For this part of the work we calculated the elastic constant C13, Young's modulus and elastic constant C11 of 16 crystals of two elements, using EAM as implemented in LAMMPS, and the results are collected in the table below.

| crystal | structure | C13 (GPa) | Young's modulus (GPa) | C11 (GPa) |
|---|---|---|---|---|
| Co3Pd | P-6m2 | 121.34 | 154.23 | 258.7 |
| TiMo2 | I4/mmm | 143.97 | 248.83 | 329.6 |
| PdPt4 | R-3m | 221.30 | 176.57 | 373.4 |
| Al5Ni2 | R-3m | 76.71 | 129.76 | 183.6 |
| NiPd | P4/nmm | 142.52 | 139.04 | 241.5 |
| Co3Au5 | P4mm | 164.93 | 107.96 | 235.3 |
| TaW3 | R-3m | 185.52 | 340.42 | 458.2 |
| Al5Ni | R-3c | 69.16 | 107.11 | 148.2 |
| Al5Cu | R-3c | 63.01 | 87.02 | 149.8 |
| CuAg | WC type | 80.23 | 90.75 | 160.8 |
| Cu3Ag2 | R-3m | 83.72 | 85.15 | 157.5 |
| Ta2Ni | I4/mcm | 122.30 | 137.53 | 231.3 |
| WMo8 | I4/mmm | 179.68 | 329.89 | 464.1 |
| W3Mo4 | R3m | 206.30 | 356.78 | 473.5 |
| Co5Pd | R32 | 127.96 | 154.48 | 253.5 |
| CoCu3 | P6_3/mmc | 69.09 | 141.03 | 219.6 |

The highest elastic constant C13 in the table belongs to PdPt4 (221.30 GPa), and the lowest to Al5Cu (63.01 GPa). In most cases, the crystals whose elastic constant C11 is higher are also those whose elastic constant C13 is higher. Against this trend, Co3Pd combines a higher elastic constant C11 than Co3Au5 (258.7 GPa versus 235.3 GPa) with an elastic constant C13 that is lower (121.34 GPa versus 164.93 GPa). A further exception appears in the comparison of CoCu3 with Cu3Ag2, where the higher elastic constant C11 belongs to CoCu3 (219.6 GPa as opposed to 157.5 GPa) even though the elastic constant C13 of CoCu3, 69.09 GPa, is lower than that of Cu3Ag2, 83.72 GPa. The mean elastic constant C13 of the 3 crystals that contain tungsten is 190.50 GPa. The crystals that remain have a mean elastic constant C13 of 114.33 GPa.